**Poisson's ratio and Debye temperature of crystals that contain strontium**

Calculated Poisson's ratio and Debye temperature of 11 crystals that contain strontium. Method PBEsol, program VASP. These calculations do not show whether all of these crystals can be made. Some exist only on paper.

```
crystal               structure  Poisson's ratio  elastic Debye temperature (K)
BaSrSbCl                 P4/mmm           0.2614                            199
SrHCl                    P4/nmm           0.2520                            332
SrTaNiAs2                 I-4m2           0.3400                            231
SrPbS2                   P4/mmm           0.2683                            261
SrPt2O6                   P-31m           0.3371                            302
SrPb                     P4/mmm           0.2419                            171
Sr2AsBr                    R-3m           0.2449                            217
BaSrScTaO6                F-43m           0.2491                            533
SrCrO3         cubic perovskite           0.2555                            663
SrCa                       Pmma           0.2602                            177
Sr2TiTaNi2As4              C222           0.3247                            260
```

Poisson's ratio ranges from 0.2419 for SrPb to 0.3400 for SrTaNiAs2. In this table, Debye temperature does not follow Poisson's ratio in any clear way. Averaged over the 3 crystals that contain tantalum, Poisson's ratio is 0.3046. The remaining crystals average 0.2652.